Computed values of shear modulus and Debye temperature for crystals that contain phosphorus

My calculations with SCAN in VASP 6.6.1 gave the shear modulus and Debye temperature of the 6 crystals that contain phosphorus shown in the table.

```
crystal    structure  shear modulus (GPa)  elastic Debye temperature (K)
GaB3P4         P-43m               120.12                          807.2
Al2InAsP2      I-4m2                33.52                          353.1
Al4As3P        P-43m                45.73                          431.6
Al2GaAsP2      I-4m2                52.43                          468.5
Al2BAsP2       I-4m2                62.23                          564.6
Al3BiSbP        P3m1                32.99                          297.7
```

I ranked the crystals once by Debye temperature and once by shear modulus, and the two lists were identical. The shear modulus ranges from 32.99 GPa for Al3BiSbP to 120.12 GPa for GaB3P4.